Below are the calculated change in volume per atom and distance to the site's neighbours of 17 point defects in crystals that contain nickel. All values were obtained with MACE-MPA-0 in MACE 0.3.16.

```
crystal     crystal structure                                            defect  change in volume (%)  mean distance to neighbours (Å)
Al6NiPt3                 P3m1                        Cu-doped, cell of 30 atoms                  -0.7                           2.6765
La7Ni3                 P6_3mc                                          16.7% Pd                   1.7                           3.0250
CaMgNi4                 F-43m                        In-doped, cell of 24 atoms                   0.9                           2.9467
Co3Ni4Cu3                P3m1                                            25% Pd                   5.5                           2.6175
SrNi4O8                  R-3m                        Pd-doped, cell of 26 atoms                   1.9                           2.0043
Co3NiSi8                 C2/m                        Al-doped, cell of 36 atoms                   0.5                           2.4091
NiO                    I4/mmm   25% Fe, +2.4% biaxial strain in the (001) plane                   2.1                           2.1762
MnNiGe               P6_3/mmc  8.33% Al, −2% biaxial strain in the (0001) plane                  -0.4                           2.3263
MgNi2O4                I4_1/a                        In-doped, cell of 28 atoms                   2.7                           2.0718
Ni2PtIrSi4                 Pm                                          12.5% Ge                   1.4                           2.4799
Fe2Ni3                   R-3m                                          16.7% Mn                   0.0                           2.5075
Ni5Pt3Si8                  Pm                        Fe-doped, cell of 32 atoms                  -0.1                           2.5267
ScNiSb           half-Heusler                                            25% Hf                  -0.9                           2.6082
NbNiSi           half-Heusler                        Ta-doped, cell of 24 atoms                  -0.1                           2.4319
MnFe2Ni9               P4/mmm                                          11.1% Au                   6.3                           2.6456
Co3NiSi4               P4/mmm                                          8.33% Fe                  -0.3                           2.3870
NiPd                     R-3m                                            25% Co                   0.4                           2.6690
```

No consistent relation between the change in volume per atom and the distance to the site's neighbours is apparent here. Averaged over the 3 crystals that contain oxygen, the distance to the site's neighbours is 2.0841 Å, against 2.5898 Å for the rest.